## Calculated mean nearest-neighbour distance and minimum direct gap of crystals that contain phosphorus

We calculate the mean nearest-neighbour distance and minimum direct gap of 8 crystals that contain phosphorus. We use PBEsol and run the calculations in Quantum ESPRESSO 7.5. The table below shows the results. The column of mean atomic mass needs no calculation. The formula determines it.

| crystal | structure | mean atomic mass (u) | mean nearest-neighbour distance (Å) | minimum direct gap (eV) |
|---|---|---|---|---|
| Al4GaP5 | R3m | 33 | 2.3642 | 2.096 |
| CdSiP2 | I-42d | 51 | 2.3225 | 1.233 |
| B2AsP | Pm | 32 | 1.9865 | 1.149 |
| Ga4InP5 | R3m | 55 | 2.3680 | 1.095 |
| GaB2PN2 | I-4m2 | 25 | 1.7725 | 0.809 |
| Al2In2AsP3 | R3m | 56 | 2.4374 | 0.800 |
| Ca3PN | Pm-3m | 33 | 2.5245 | 0.707 |
| Al4Sb3P | R3m | 63 | 2.5473 | 0.277 |

The mean atomic mass and the mean nearest-neighbour distance tend to rise together. A higher mean atomic mass usually goes with a larger mean nearest-neighbour distance. Ca3PN has a mean atomic mass of 33 u and a mean nearest-neighbour distance of 2.5245 Å. Ga4InP5 has a higher mean atomic mass, 55 u. Its mean nearest-neighbour distance, 2.3680 Å, is nonetheless smaller. This pair goes against the trend. The mean nearest-neighbour distance ranges from 1.7725 Å for GaB2PN2 to 2.5473 Å for Al4Sb3P.